**Elastic constant C33, elastic constant C44 and minimum optical phonon frequency of crystals that contain sulfur**

This table gives calculated elastic constant C33, elastic constant C44 and minimum optical phonon frequency for 10 crystals that contain sulfur. The method is PET-MAD-S 1.6, and the calculations were done in UPET.

| crystal | C33 (GPa) | C44 (GPa) | min. optical phonon at Γ (cm⁻¹) |
|---|---|---|---|
| Cd3Hg5S8 (P3m1) | 83.86 | 10.62 | 13 |
| MgHg7Se2S6 (P3m1) | 82.06 | 11.51 | 13 |
| MgCdHgS3 (P3m1) | 89.30 | 14.10 | 28 |
| Y2MgGeS6 (P-6m2) | 74.68 | 17.35 | -53 |
| CdZnS2 (R3m) | 118.58 | 18.67 | 53 |
| Zn2HgTe2S (P3m1) | 96.63 | 19.14 | 28 |
| Zn6TeSe3S2 (P3m1) | 122.67 | 25.07 | 33 |
| NaLuSeS (I4_1md) | 85.86 | 32.36 | 63 |
| BeHgS2 (P-4m2) | 118.05 | 40.54 | 64 |
| Be2InCuS4 (I-42m) | 126.52 | 54.47 | 106 |

The minimum optical phonon frequency ranges from -53 cm⁻¹ for Y2MgGeS6 to 106 cm⁻¹ for Be2InCuS4. The minimum optical phonon frequency mostly follows the elastic constant C44. A higher elastic constant C44 usually comes with a higher minimum optical phonon frequency. Y2MgGeS6 and Cd3Hg5S8 go against this. Although Y2MgGeS6 has the higher elastic constant C44 of the two (17.35 GPa and 10.62 GPa), its minimum optical phonon frequency of -53 cm⁻¹ is lower than the 13 cm⁻¹ of Cd3Hg5S8.

The table lists phonon frequencies. Any negative entry marks an imaginary frequency, and so a structure that is not stable in this form. These are calculated crystals, and the calculations do not show that all of them can be made. Some have never existed outside of paper.